Surface energy and mean nearest-neighbour distance of films that contain oxygen

This table holds calculated values for 17 films that contain oxygen. It gives their surface energy and mean nearest-neighbour distance. MACE-MPA-0 in MACE 0.3.16 was used.

```
crystal          crystal structure    film  surface energy (J/m²)  mean nearest-neighbour distance (Å)
SrHfO3(100)                 I4/mcm   8.7 Å                   1.22                                2.130
ZrHfO4(100)                   P2_1  10.2 Å                   1.39                                2.057
In2O3(0001)                   R-3c   4.9 Å                   1.15                                2.055
RhAgO2(11-20)                 R-3m   9.3 Å                   1.07                                2.043
ZrO2(100)                 I4_1/amd   4.0 Å                   0.73                                2.022
Y2ScAlO6(11-20)                R-3  10.9 Å                   1.04                                1.991
YAlO3(100)                    Pnma   8.0 Å                   1.31                                1.949
ZrTiO4(100)                   Pmma   7.8 Å                   0.58                                1.946
TiIrO4(010)                   Cmmm   6.4 Å                   0.57                                1.927
LuAlO3(11-20)                  R3c   5.2 Å                   1.20                                1.921
TiRuO4(001)                 P2_1/c   7.3 Å                   1.11                                1.913
ThTi2O6(010)                  C2/m   5.7 Å                   0.90                                1.912
GeSnO4(001)                   P2/c  10.1 Å                   1.34                                1.901
TaNbO5(010)                 P2_1/m   9.6 Å                   0.70                                1.899
Sc2HfGeO7(010)                  Cm   8.8 Å                   1.10                                1.891
Li2SO4(100)                 P2_1/c   8.1 Å                   0.29                                1.617
SiO2(001)                 P4_32_12   4.6 Å                   1.29                                1.584
```

The largest value of the surface energy is 1.39 J/m², for ZrHfO4(100). The smallest is 0.29 J/m², for Li2SO4(100). The mean nearest-neighbour distance varies without a clear pattern as the surface energy changes. Mean surface energy of the 3 crystals that contain hafnium: 1.24 J/m². Mean surface energy of the others: 0.95 J/m².